# Change in volume per atom and distance to the site's neighbours for tantalum-doped crystals

For 10 tantalum-doped crystals I ran EAM calculations in LAMMPS 22 Jul 2025. The table gives the resulting change in volume per atom and distance to the site's neighbours.

| crystal | crystal structure | defect | change in volume (%) | mean distance to neighbours (Å) |
|---|---|---|---|---|
| ZrMo2 | cubic Laves | Ta-doped, cell of 24 atoms | -0.57 | 3.15 |
| Zr2Ni | I4/mcm | Ta-doped, cell of 24 atoms | -0.97 | 3.09 |
| Ti | fcc | Ta-doped, cell of 27 atoms | -0.12 | 2.93 |
| W | Pm-3n | Ta-doped, cell of 32 atoms | 0.08 | 2.85 |
| Au | bcc | Ta-doped, cell of 32 atoms | 0.59 | 2.82 |
| W7Mo | C2/m | Ta-doped, cell of 24 atoms | 0.42 | 2.75 |
| WMo2 | CdI2 type | Ta-doped, cell of 27 atoms | 0.30 | 2.74 |
| W3Mo4 | R3m | Ta-doped, cell of 28 atoms | 0.30 | 2.74 |
| Mo | bcc | Ta-doped, cell of 32 atoms | 0.35 | 2.73 |
| Fe | bcc | Ta-doped, cell of 32 atoms | 0.36 | 2.52 |

The distance to the site's neighbours and the change in volume per atom tend to move in opposite directions here. Compare Ta-doped Au and Ta-doped Mo. The distance to the site's neighbours of Ta-doped Au is larger (2.82 Å against 2.73 Å), but its change in volume per atom, 0.59 %, is larger than that of Ta-doped Mo, 0.35 %. The change in volume per atom ranges from -0.97 % for Ta-doped Zr2Ni to 0.59 % for Ta-doped Au.